### Band gap and effective electron mass across a set of crystals of four elements

For 9 crystals of four elements, we calculated the band gap and effective electron mass with RPBE+D3 in GPAW, and the results are listed in the table. Keep in mind that the structures were not relaxed with the same method: the relaxation was done with PBE+D3(BJ). The mean atomic mass in the table is not a calculated result. It follows directly from the chemical formula.

```
crystal             band gap (eV)  electron mass (mₑ)  mean atomic mass (u)
Ga2In2TeSe3 (P3m1)           0.35               0.082                 91.70
InBAsN (P-6m2)               0.55               0.189                 53.64
AlBAsN (P-6m2)               0.62               0.156                 31.68
GaBAsN (P-6m2)               0.67               0.172                 42.37
Ga4In4Se5S3 (P3m1)           0.69               0.136                 76.83
GaSbI3Cl3 (P3)               1.83               0.825                 84.82
InSbI3Cl3 (P3)               2.07               0.781                 90.45
BiSbI3Cl3 (P3)               2.25               0.515                102.22
CaZn2CdBr8 (P-1)             3.10               0.355                 76.87
```

If we sort the table by effective electron mass, GaSbI3Cl3 comes out on top with 0.825 mₑ and Ga2In2TeSe3 at the bottom with 0.082 mₑ. In most cases, going to a crystal with a larger band gap also brings a larger effective electron mass. A counterexample is Ga4In4Se5S3, which has a larger band gap than InBAsN (0.69 eV against 0.55 eV) and still an effective electron mass that is smaller (0.136 mₑ against 0.189 mₑ). It helps to group the crystals. Those that contain chlorine, 3 in all, have a mean effective electron mass of 0.707 mₑ, while the others come to 0.182 mₑ. Going down a group changes one element at a time in AlBAsN 0.156 mₑ, GaBAsN 0.172 mₑ, InBAsN 0.189 mₑ, and the effective electron mass increases at every step. The band gaps given here come from RPBE+D3, which usually gives smaller values than measurements.